Crystals of space group C2 that contain oxygen: formation energy and minimum direct gap

We ran PBEsol calculations in VASP on 8 crystals of space group C2 that contain oxygen, and the table shows the resulting formation energy and minimum direct gap. While the other values are calculated, the mean atomic mass is read off from the composition given by the formula.

```
crystal    formation energy (eV/atom)  mean atomic mass (u)  minimum direct gap (eV)
Li3Cu5O4                        -0.93                  33.5                    1.434
Si2GePbO8                       -1.99                  38.7                    1.969
CsCuH2O2                        -0.99                  38.4                    2.468
TaNbAl2O8                       -2.94                  38.0                    2.888
HfCdSi2O7                       -2.80                  41.7                    3.788
La2TaNbO8                       -3.30                  56.6                    3.844
LuYTa2O8                        -3.34                  62.8                    4.045
ZrSiGe2O8                       -2.35                  32.7                    4.437
```

Sorting the table by minimum direct gap shows the formation energy mostly falling, so crystals with a larger minimum direct gap usually have a lower formation energy. One exception to this is ZrSiGe2O8, which has a larger minimum direct gap than TaNbAl2O8 (4.437 eV against 2.888 eV), yet its formation energy of -2.35 eV/atom is higher than the -2.94 eV/atom of TaNbAl2O8. ZrSiGe2O8 shows the largest minimum direct gap in this set, 4.437 eV, and Li3Cu5O4 the smallest, 1.434 eV.